### Electron affinity and band gap of films with (11-20) faces

This table holds calculated electron affinity and band gap for 11 films with (11-20) faces. The method is PBEsol, and the program is VASP. All structures were first relaxed with PBE. The calculations here then started from them.

| crystal | crystal structure | film | electron affinity (eV) | band gap (eV) |
|---|---|---|---|---|
| CaTiTeO2(11-20) | P3m1 | 3.7 Å | 3.17 | 1.6 |
| Al2SbAs(11-20) | R3m | 10.6 Å | 4.50 | 0.5 |
| B2PN(11-20) | P3m1 | 8.7 Å | 3.97 | 0.8 |
| SiGe5(11-20) | P3m1 | 6.0 Å, H-capped | 3.43 | 1.2 |
| ZnCd2S3(11-20) | P3m1 | 8.1 Å | 4.26 | 1.8 |
| LaLuO3(11-20) | P3m1 | 5.6 Å | 1.46 | 2.5 |
| SnGeSiC(11-20) | R3m | 7.5 Å | 4.37 | 0.2 |
| Ge3C(11-20) | – | 7 Å, Ge at the surface | 4.35 | 0.2 |
| Al2TeC(11-20) | R3m | 11.0 Å | 4.07 | 0.6 |
| Al2GaIn2P5(11-20) | R3m | 6.0 Å | 4.87 | 0.6 |
| Al2CS(11-20) | R-3m | 6.4 Å | 4.30 | 0.4 |

Crystals with a larger electron affinity mostly have a smaller band gap. Compare Al2GaIn2P5(11-20) and Ge3C(11-20). The electron affinity of Al2GaIn2P5(11-20) is larger, 4.87 eV against 4.35 eV, but its band gap is larger: 0.6 eV against 0.2 eV.